Minimum direct gaps across crystals of four elements

For 6 crystals of four elements, the table gives the minimum direct gaps as calculated with mBJ in VASP. The structures come from a prior relaxation with rVV10. Unlike the other columns, the mean atomic mass comes directly from the formula rather than from the calculations.

```
crystal           minimum direct gap (eV)  mean atomic mass (u)
TaPb2BiO6 (Pmm2)                    2.749                 90.03
GaB2PN2 (Cm)                        2.643                 25.06
AlB2PN2 (Cm)                        2.557                 17.93
InB2PN2 (Cm)                        2.373                 32.57
Al2B2AsN3 (Pmm2)                    2.054                 24.07
Sn4TeSeS2 (Pm)                      1.042                 93.19
```

The largest minimum direct gap belongs to TaPb2BiO6, with 2.749 eV. At the other end, the minimum direct gap of Sn4TeSeS2 is smallest, with 1.042 eV. No consistent trend links the minimum direct gap to the mean atomic mass among the crystals listed. The mean minimum direct gap is 2.524 eV among the 3 crystals that contain phosphorus and 1.948 eV among the others.

Whether each of these crystals can actually be made lies outside what these calculations show, and some exist only on paper.